## Log entry: outward shift of the neighbours, gap between filled and empty levels and maximum shift of a host atom of sulfur vacancies

The table below lists outward shift of the neighbours, gap between filled and empty levels and maximum shift of a host atom for 14 sulfur vacancies, all calculated with PBE+D3(BJ) in GPAW.

```
crystal,crystal structure,defect,mean outward shift of neighbours (Å),gap between filled and empty levels (eV),max. shift of a host atom (Å)
ZrTiSe2S2,P3m1,"S vacancy (next to 3 Zr), −3% biaxial strain in the (0001) plane, cell of 23 atoms",0.02,0.000,0.04
W2Mo2TeS7,P3m1,"S vacancy (site 1 of 7), cell of 35 atoms",0.00,0.000,0.08
TiSn2Se2S4,P-3m1,"S vacancy (next to 3 Sn), cell of 35 atoms",-0.02,0.000,0.17
MoTeS,P-3m1,"S vacancy, −0.8% biaxial strain in the (0001) plane, cell of 23 atoms",-0.02,0.000,0.05
WMo3Se2S6,Cm,"S vacancy (site 3 of 6), cell of 23 atoms",-0.03,0.155,0.04
MoSeS,P6_3mc,"S vacancy, cell of 23 atoms",-0.03,0.151,0.04
WS2,P6_3/mmc,"S vacancy, cell of 23 atoms",-0.04,0.387,0.05
W3MoS8,P-6m2,"S vacancy (site 3 of 4), cell of 47 atoms",-0.05,0.376,0.05
CrWSe2S2,P3m1,"S vacancy (next to 3 W), cell of 23 atoms",-0.05,0.134,0.06
Ga4Se3S,P3m1,"S vacancy, −2.4% biaxial strain in the (0001) plane, cell of 31 atoms",-0.19,0.436,0.19
Ga4TeSe2S,P3m1,"S vacancy (site 1 of 2), cell of 47 atoms",-0.21,0.000,0.21
GaInS2,P-6m2,"S vacancy (next to 3 In), cell of 31 atoms",-0.24,0.648,0.24
In2SeS,P-3m1,"S vacancy, cell of 31 atoms",-0.25,0.516,0.25
NbS2Cl2,C2/m,"S vacancy (site 1 of 2), cell of 29 atoms",-1.09,1.208,1.09
```

There is a general tendency for a larger outward shift of the neighbours to come with a smaller maximum shift of a host atom. Compare the S vacancy in TiSn2Se2S4 with the S vacancy in W3MoS8: outward shift of the neighbours is −0.02 Å and −0.05 Å, maximum shift of a host atom is 0.17 Å and 0.05 Å. So the S vacancy in TiSn2Se2S4 has the larger outward shift of the neighbours but the larger maximum shift of a host atom.